Table of distance to the site's neighbours, substitution energy and change in volume per atom for chromium-doped crystals that contain silicon

I ran r2SCAN+rVV10 calculations in the unnamed code for 6 chromium-doped crystals that contain silicon, and the table gives the distance to the site's neighbours, substitution energy and change in volume per atom that came out of them.

\begin{tabular}{lrrrrr}
\hline
crystal & crystal structure & defect & mean distance to neighbours (Å) & substitution energy (eV) & change in volume (\%) \\
\hline
MoSi2 & I4/mmm & Cr-doped, cell of 27 atoms & 2.5600 & 0.9 & -1.258 \\
Ti2MoSi2 & P4/mbm & Cr-doped, cell of 30 atoms & 2.5033 & 0.9 & -0.770 \\
Si & diamond & Cr-doped, cell of 54 atoms & 2.4048 & 2.5 & 0.285 \\
SiC & P6\_3mc & Cr-doped, cell of 48 atoms & 1.9453 & 2.5 & 0.589 \\
ZrSiO4 & I4\_1/amd & Cr-doped, cell of 48 atoms & 1.7383 & 3.6 & 1.041 \\
SiO2 & P4\_2/mnm & Cr-doped, cell of 48 atoms & 1.8649 & 2.8 & 1.261 \\
\hline
\end{tabular}

Crystals with a higher substitution energy mostly have a smaller distance to the site's neighbours.